Calculated Poisson's ratio, density and bulk modulus for a set of crystals of space group P1 that contain oxygen

MACE 0.3.16 calculations with MACE-MPA-0 give the Poisson's ratio, density and bulk modulus of the 12 crystals of space group P1 that contain oxygen listed here.

```
crystal         Poisson's ratio  density (g/cm³)  bulk modulus (GPa)
ZnCd3Si2Ge2O12             0.28              6.7              199.87
ScAl4Ga2InO12              0.29              4.5              156.02
ScGa11Ge6O30               0.32              5.2              143.05
AlInP6O18                  0.19              3.0               57.47
Zn4AsPH2O10                0.29              4.1               55.25
Na8TeSeO10                 0.23              3.6               51.72
Ba4SiGe3O12                0.28              4.7               48.66
Na7LiB4O10                 0.33              2.4               46.45
K8TiPbO8                   0.32              3.1               33.92
Si3SnO8                    0.28              2.4               31.26
Cs4Na3LiSi2O8              0.34              3.9               28.93
TiSiGeSnO8                 0.18              2.9               16.80
```

No clear trend links the Poisson's ratio to the density for these crystals. The Poisson's ratio ranges from 0.18 for TiSiGeSnO8 to 0.34 for Cs4Na3LiSi2O8.